The table lists the density of states near the Fermi level and surface energy of 12 films with (110) faces that contain ruthenium. All values were calculated with PBE in FLEUR.

```
crystal	crystal structure	film	DOS within 0.2 eV of the Fermi level (states/eV per atom)	surface energy (J/m²)
RuSi(110)	CsCl type	4.2 Å	0.8	1.79
ScRu(110)	CsCl type	11.3 Å	0.9	1.81
NbAlRu2(110)	P4/mmm	11.0 Å	0.4	2.17
ScHfRu2(110)	P4/mmm	9.1 Å	0.9	2.20
AlRu(110)	CsCl type	8.5 Å	0.9	2.24
TiTaRu2(110)	P4/mmm	8.8 Å	0.8	2.26
Al2CoRu(110)	Heusler	10.4 Å	0.8	2.27
TaNbRu2(110)	P4/mmm	4.3 Å	1.2	2.31
Mn2RuSi(110)	F-43m	4.1 Å	0.7	2.33
TiRu(110)	CsCl type	4.4 Å	0.8	2.38
TaAlRu2(110)	P4/mmm	6.6 Å	0.8	2.43
NiPtRu2(110)	P4mm	7.6 Å	1.4	2.47
```

The surface energy ranges from 1.79 J/m² for RuSi(110) to 2.47 J/m² for NiPtRu2(110). Between surface energy and density of states near the Fermi level, no clear connection appears in this table. Nearly equal surface energy does not mean equal density of states near the Fermi level here. TaNbRu2(110) has 2.31 J/m² and 1.2 states/eV per atom. Mn2RuSi(110) has 2.33 J/m² and 0.7 states/eV per atom.